## Calculated band gaps for crystals of space group R-3c

This table covers 10 crystals of space group R-3c. The columns give band gaps, calculated with HSE03 using VASP. Before these calculations, the structures had been relaxed with PBE. The mean atomic mass comes directly from the formula, not from the calculations.

```
crystal,band gap (eV),mean atomic mass (u)
ScInO3,3.125,41.6
Rb3InO2,0.416,67.2
In2O3,2.203,55.5
Rb3AuO2,2.990,80.9
Ga2O3,3.836,37.5
NaNO3,4.692,17.0
NbCuO3,1.081,40.9
AlInO3,3.263,38.0
Tl2O3,0.000,91.4
Y2O3,5.766,45.2
```

The largest band gap belongs to Y2O3. The smallest belongs to Tl2O3. Sorting by the band gap roughly sorts the crystals by the mean atomic mass in reverse. One exception involves Y2O3 and AlInO3. Of the two, Y2O3 has the larger band gap, 5.766 eV to 3.263 eV. Its mean atomic mass, at 45.2 u, is higher than the 38.0 u of AlInO3. The band gap decreases steadily along Ga2O3 3.836 eV, In2O3 2.203 eV, Tl2O3 0.000 eV. Only one element changes, going down its group.